**Point defects in crystals that contain oxygen: calculated distance to the site's neighbours and density of states near the Fermi level**

Using r2SCAN within GPAW, we calculated the distance to the site's neighbours and density of states near the Fermi level of 7 point defects in crystals that contain oxygen. The results are collected in the table.

```
crystal    crystal structure                      defect  mean distance to neighbours (Å)  DOS within 0.4 eV of the Fermi level (states/eV per atom)
BaMoO3      cubic perovskite                     16.7% N                           1.9215                                                        0.4
Sr2TiTaO6             P4/mmm                      25% Bi                           2.8235                                                        0.4
Ba2HfRuO6              Fm-3m                     16.7% N                           2.0548                                                        0.2
ReO3               ReO3 type                      25% Ta                           1.9474                                                        0.2
BaBiO3                  C2/m                     16.7% C                           2.1940                                                        0.3
Ti3NbO8                 Pmm2  Bi-doped, cell of 24 atoms                           2.2473                                                        0.3
HfTeO                   P3m1                       25% N                           2.0875                                                        0.1
```

For the crystals listed, the density of states near the Fermi level shows no evident dependence on the distance to the site's neighbours. With distance to the site's neighbours values of 1.9215 Å and 1.9474 Å, BaMoO3 with 16.7% N and ReO3 with 25% Ta are nearly matched, yet their density of states near the Fermi level is 0.4 states/eV per atom and 0.2 states/eV per atom, respectively.